Collected here are the density and volume per atom of 12 crystals that contain silicon, as obtained from PBE calculations in VASP. No calculation is needed for the mean atomic mass, which is given by the formula.

| crystal | structure | density (g/cm³) | mean atomic mass (u) | volume per atom (Å³) |
|---|---|---|---|---|
| SiSb | P-3m1 | 4.261 | 74.9 | 29.2 |
| Si3Sn4 | Cmmm | 5.275 | 79.9 | 25.1 |
| Sc2SiS | P6/mmm | 2.514 | 37.5 | 24.8 |
| Zr5Si | R32 | 6.252 | 80.7 | 21.4 |
| Ru4Si3 | Pm-3m | 6.837 | 69.8 | 16.9 |
| AuSi3 | Cu3Au type | 7.140 | 70.3 | 16.4 |
| TiMoSi6 | Pm | 4.575 | 39.0 | 14.2 |
| HfSiF | P4/nmm | 8.824 | 75.2 | 14.2 |
| Si6B | Fm-3m | 3.076 | 25.6 | 13.8 |
| Si5O12 | P2 | 2.451 | 19.6 | 13.2 |
| Al3Si2N3 | R-3m | 3.018 | 22.4 | 12.3 |
| ZrSiO4 | I4_1/amd | 4.534 | 30.6 | 11.2 |

Of all the entries, SiSb reaches the largest volume per atom and ZrSiO4 the smallest volume per atom, at 29.2 Å³ and 11.2 Å³ respectively. Where the mean atomic mass is higher, the volume per atom is mostly larger too. HfSiF and Sc2SiS run against this tendency: the mean atomic mass of HfSiF is higher (75.2 u against 37.5 u), yet its volume per atom is smaller (14.2 Å³ against 24.8 Å³).